Log entry: mean nearest-neighbour distance and degree of spin polarisation near the Fermi level of crystals that contain niobium

This entry collects mean nearest-neighbour distance and degree of spin polarisation near the Fermi level of 14 crystals that contain niobium. We calculated everything with PBE, using the unnamed plane-wave code.

| crystal | mean nearest-neighbour distance (Å) | degree of spin polarisation (%) |
|---|---|---|
| NbCo (CsCl type) | 2.6706 | 28.1 |
| NbMnGe4 (C2/m) | 2.6696 | 10.2 |
| Nb2MnFe (P4/mmm) | 2.6525 | 50.2 |
| NbCo3Rh3W (P-4m2) | 2.6065 | 9.7 |
| NbCo3Ir3Mo (Pm) | 2.6015 | 13.2 |
| TiNbAl2Co4 (R-3m) | 2.5358 | 93.2 |
| TiNbCo4 (F-43m) | 2.4921 | 10.7 |
| NbMnP2 (P-3m1) | 2.3952 | 12.7 |
| Nb4CrCN4 (R3m) | 2.1648 | 11.4 |
| ZrNb2Cr2N5 (Imm2) | 2.1254 | 6.0 |
| Nb3V2N5 (C2/m) | 2.1068 | 27.4 |
| ZrNbCrN3 (I4mm) | 2.0896 | 3.6 |
| Ti2NbO6 (P-3m1) | 2.0525 | 93.2 |
| NbV2O6 (P-3m1) | 2.0304 | 100.0 |

Sorting by mean nearest-neighbour distance leaves the degree of spin polarisation near the Fermi level column without any clear trend.